Computed distance to the site's neighbours, density of states near the Fermi level and change in volume per atom of chlorine-doped crystals

Here you will find calculated values of the distance to the site's neighbours, density of states near the Fermi level and change in volume per atom for 10 chlorine-doped crystals. The calculations were done with PBEsol in VASP.

\begin{tabular}{lrrrrr}
\hline
crystal & crystal structure & defect & mean distance to neighbours (Å) & DOS within 0.4 eV of the Fermi level (states/eV per atom) & change in volume (\%) \\
\hline
MnB2 & P6/mmm & Cl-doped, cell of 24 atoms & 2.31 & 0.43 & 10.96 \\
LaTi2BiO6 & R32 & Cl-doped, cell of 30 atoms & 2.50 & 0.44 & 5.13 \\
PtIrO4 & Cmmm & Cl-doped, cell of 24 atoms & 2.16 & 0.55 & 4.39 \\
Co2B & I4/mcm & Cl-doped, cell of 24 atoms & 2.25 & 1.05 & 4.33 \\
TlNi2Se2 & I4/mmm & Cl-doped, cell of 25 atoms & 3.08 & 0.69 & 3.46 \\
ZrHfC2 & R-3m & Cl-doped, cell of 28 atoms & 2.52 & 0.19 & 2.84 \\
CaCu2O3 & Pmmn & Cl-doped, cell of 48 atoms & 2.12 & 0.28 & 2.20 \\
HfTiN2 & P4/mmm & Cl-doped, +2\% biaxial strain in the (001) plane, cell of 32 atoms & 2.43 & 0.41 & 1.08 \\
InAgSe2 & P3m1 & Cl-doped, cell of 36 atoms & 2.71 & 0.19 & 0.77 \\
Cu2S & I4\_1/amd & Cl-doped, +0.75\% biaxial strain in the (001) plane, cell of 24 atoms & 2.34 & 0.14 & 0.64 \\
\hline
\end{tabular}

There is a tendency, with some exceptions, for the change in volume per atom to be larger in crystals where the density of states near the Fermi level is higher. Compare Cl-doped Co2B with Cl-doped MnB2. Although Cl-doped Co2B has the higher density of states near the Fermi level (1.05 states/eV per atom, against 0.43 states/eV per atom for Cl-doped MnB2), its change in volume per atom of 4.33 % is smaller than the 10.96 % of Cl-doped MnB2. The change in volume per atom ranges from 0.64 % for Cl-doped Cu2S to 10.96 % for Cl-doped MnB2.